**On the minimum direct gap and electron affinity of films that contain germanium**

For 10 films that contain germanium, minimum direct gap and electron affinity were calculated with HSEsol in VASP and are tabulated below. Prior to these runs, each structure was relaxed with PBEsol.

| crystal | crystal structure | film | minimum direct gap (eV) | electron affinity (eV) |
|---|---|---|---|---|
| CdGeAs2(110) | – | 8 Å, As at the surface | 1.4 | 4.3 |
| Ge2SnSe3(010) | Cm | 4.0 Å | 2.0 | 3.7 |
| SiGeN2O(010) | Cm | 6.0 Å | 3.3 | 4.2 |
| Ge2SeS(010) | Cm | 3.8 Å | 2.1 | 3.8 |
| TiGe2O6(001) | C2 | 17.3 Å | 5.5 | 4.2 |
| SiGeSn(100) | C2/m | 18.6 Å, H-capped | 1.2 | 3.9 |
| Ge5Te2Se2S(010) | Cm | 8.0 Å | 1.2 | 4.0 |
| Si2Ge3Sn(010) | Imm2 | 6.1 Å, H-capped | 1.7 | 3.1 |
| MgGeO3(0001) | R-3 | 4.6 Å | 4.9 | 1.4 |
| Si5Ge(100) | Imm2 | 7.8 Å, H-capped | 1.8 | 3.3 |

Mean minimum direct gap: 4.6 eV for the 3 crystals that contain oxygen, 1.6 eV for the others. In this set, the minimum direct gap does not follow the electron affinity in any clear way.